### Crystals that contain tellurium and their calculated Poisson's ratio, shear modulus, volume per atom and bulk modulus

In this experiment the Poisson's ratio, shear modulus, volume per atom and bulk modulus of 12 crystals that contain tellurium were computed with rVV10, and the unnamed code was used for all runs. The table collects the results.

```
crystal,structure,Poisson's ratio,shear modulus (GPa),volume per atom (Å³),bulk modulus (GPa)
Mo4TeS7,P3m1,0.242,34.3,19.41,55.1
ReTeSe,P-3m1,0.364,11.7,24.19,39.0
NbTeSe,P-3m1,0.263,22.0,25.38,39.0
W4Te7Se,P3m1,0.216,29.4,25.92,42.0
W3MoTe8,P-6m2,0.218,28.3,26.60,40.9
Ga4TeSe3,Pm,0.267,15.9,27.27,28.9
TeSe11,C2,0.267,14.6,27.48,26.4
Ge4Te3S,Pm,0.265,18.6,27.99,33.4
InBiTeS2,Pm,0.320,13.7,28.21,33.5
Cr2SiGeTe6,R3,0.269,17.4,28.71,31.8
Ge7SnTe4,Cm,0.291,17.4,30.21,35.8
Ga3InTe4,P3m1,0.262,14.6,32.87,25.9
```

The largest volume per atom in this set belongs to Ga3InTe4 (32.87 Å³) and the smallest to Mo4TeS7 (19.41 Å³). As a rule, where the bulk modulus is higher, the volume per atom is smaller. The tendency does not hold for Ge7SnTe4 compared with Ga4TeSe3. With 35.8 GPa its bulk modulus is higher than the 28.9 GPa of Ga4TeSe3, while its volume per atom of 30.21 Å³ is larger than 27.27 Å³.